**Crystals of the NiAs type compared by lattice parameter a and density**

For 14 crystals of the NiAs type, the lattice parameter a and density below were calculated with PW91 in GPAW 26.7.0. The mean atomic mass is not a calculated result. It follows from the formula.

| crystal | mean atomic mass (u) | a (Å) | density (g/cm³) |
|---|---|---|---|
| LuTe | 151 | 4.0720 | 9.106 |
| YTe | 108 | 4.2311 | 6.091 |
| GeSn | 96 | 4.0960 | 6.345 |
| NiTe | 93 | 4.0210 | 8.355 |
| CuSn | 91 | 4.1924 | 7.817 |
| NiSb | 90 | 3.9648 | 8.518 |
| ScTe | 86 | 4.1197 | 5.597 |
| NbCu | 78 | 4.0244 | 7.810 |
| GaSe | 74 | 3.8293 | 5.757 |
| ZnSe | 72 | 3.8104 | 6.178 |
| ZrN | 53 | 3.1846 | 7.257 |
| ZrC | 52 | 3.3732 | 6.608 |
| AlCu | 45 | 3.7846 | 4.826 |
| GaN | 42 | 3.0137 | 6.907 |

The largest lattice parameter a belongs to YTe, at 4.2311 Å, and the smallest lattice parameter a to GaN, at 3.0137 Å. As a tendency, the lattice parameter a is larger where the mean atomic mass is higher. Compare LuTe and CuSn: LuTe has the higher mean atomic mass (151 u, 91 u), but the smaller lattice parameter a (4.0720 Å, 4.1924 Å). Compare NiTe with ScTe as well. The mean atomic mass of NiTe is higher (93 u versus 86 u), while its lattice parameter a is smaller (4.0210 Å versus 4.1197 Å), which is another exception. The 4 crystals that contain tellurium have a mean lattice parameter a of 4.1109 Å, the others one of 3.7273 Å.